The table lists mean nearest-neighbour distance and surface energy for 18 films with (010) faces. All values were calculated with PET-OMat-S in UPET.

| crystal | crystal structure | film | mean nearest-neighbour distance (Å) | surface energy (J/m²) |
|---|---|---|---|---|
| ZrHfNbN3(010) | Imm2 | 6.7 Å | 2.20 | 1.11 |
| MgAl2Cu(010) | Cmcm | 9.2 Å | 2.55 | 0.94 |
| ZrSiGe(010) | Fdd2 | 6.8 Å | 2.65 | 1.45 |
| Na5LiC6(010) | Imm2 | 6.1 Å | 1.88 | 0.40 |
| Fe2Co(010) | Fmmm | 6.0 Å | 2.42 | 2.40 |
| FeNiB2(010) | Amm2 | 5.7 Å | 1.92 | 2.83 |
| CoNiRu(010) | Imm2 | 5.3 Å | 2.48 | 2.63 |
| NbMn(010) | Cmmm | 8.9 Å | 2.54 | 1.78 |
| PdSn(010) | Pnma | 3.9 Å | 2.70 | 0.80 |
| RhIr3(010) | C2/m | 4.1 Å | 2.56 | 2.70 |
| TaW(010) | P2/m | 15.9 Å | 2.73 | 2.69 |
| YCoC2(010) | Amm2 | 4.5 Å | 1.75 | 2.22 |
| ZrMoP2(010) | Imm2 | 3.4 Å | 2.46 | 1.85 |
| ZrHfO4(010) | Cmmm | 3.5 Å | 2.05 | 1.79 |
| GeSnN2(010) | Ima2 | 11.5 Å | 1.94 | 0.97 |
| ZrTiO4(010) | Pc | 14.9 Å | 1.92 | 0.89 |
| CuSe2(010) | Pnnm | 9.2 Å | 2.44 | 0.11 |
| MgCd3Se2S2(010) | Cm | 4.2 Å | 2.48 | 0.28 |

In this table, the surface energy does not follow the mean nearest-neighbour distance in any clear way. FeNiB2(010) has the highest surface energy in the table, at 2.83 J/m². CuSe2(010) has the lowest, at 0.11 J/m².